**Densities of states near the Fermi level of crystals that contain silicon**

The table below lists densities of states near the Fermi level for 12 crystals that contain silicon. These are calculated values, obtained with LDA using VASP. Before these calculations, the structures had been relaxed with a different method, PBE. Keep in mind that the average atomic mass is simply worked out from the formula and involves no calculation of the crystal.

```
crystal     structure  mean atomic mass (u)  DOS within 0.2 eV of the Fermi level (states/eV per atom)
CoNi3Si4           Pm                  43.4                                                      0.277
CoNi2Si6       I4/mmm                  38.3                                                      0.171
HfSi3Ge2C2       P3m1                  54.0                                                      0.282
CoPtSi4          R-3m                  61.1                                                      0.197
PdIrRu2Si2      P-6m2                  92.8                                                      0.941
NiSi             Pmmn                  43.4                                                      0.288
Hf2SiC           Pmm2                  99.3                                                      0.399
NbW2Si6          C2/m                  69.9                                                      0.261
ZrVSi          P4/nmm                  56.8                                                      0.506
Ni3PtSi3Ge         Pm                  66.0                                                      0.331
SiGe3Sn4         P3m1                  90.1                                                      0.048
TiSi             Pnma                  38.0                                                      0.320
```

At the top end of the density of states near the Fermi level column sits PdIrRu2Si2 with 0.941 states/eV per atom. At the bottom end sits SiGe3Sn4 with 0.048 states/eV per atom. For these crystals, knowing the mean atomic mass does not help much in guessing the density of states near the Fermi level.